# Table of effective electron mass, band gap and formation energy for crystals that contain selenium

This table gives calculated effective electron mass, band gap and formation energy for 7 crystals that contain selenium. The method is PBE+D3(BJ), and the program is VASP 6.6.1. The column of mean atomic masses is derived from the formulas rather than computed. PBE+D3(BJ) usually underestimates band gaps compared with measurement.

```
crystal     structure  mean atomic mass (u)  electron mass (mₑ)  band gap (eV)  formation energy (eV/atom)
BiSb3Se5S          Cm                   100                 0.1            0.3                      -0.275
PtSnSeS3           Pm                    81                 0.7            0.5                      -0.479
HfSn2Se2S4         Cm                    78                 0.8            0.4                      -0.805
MgSbSe3           R-3                    77                 0.5            0.8                      -0.476
WMo2SeS5         P3m1                    68                 0.6            0.7                      -0.928
Ga6SeS5            Cm                    55                 0.2            1.3                      -0.686
Al4TeSe2S          P3                    53                 0.5            1.1                      -0.615
```

The mean atomic mass and the band gap tend to move in opposite directions: a higher mean atomic mass usually comes with a smaller band gap. The tendency does not hold for PtSnSeS3 and HfSn2Se2S4. The mean atomic mass of PtSnSeS3 is higher (81 u against 78 u), but its band gap is larger (0.5 eV against 0.4 eV). Of all entries, Ga6SeS5 shows the largest band gap and BiSb3Se5S the smallest band gap.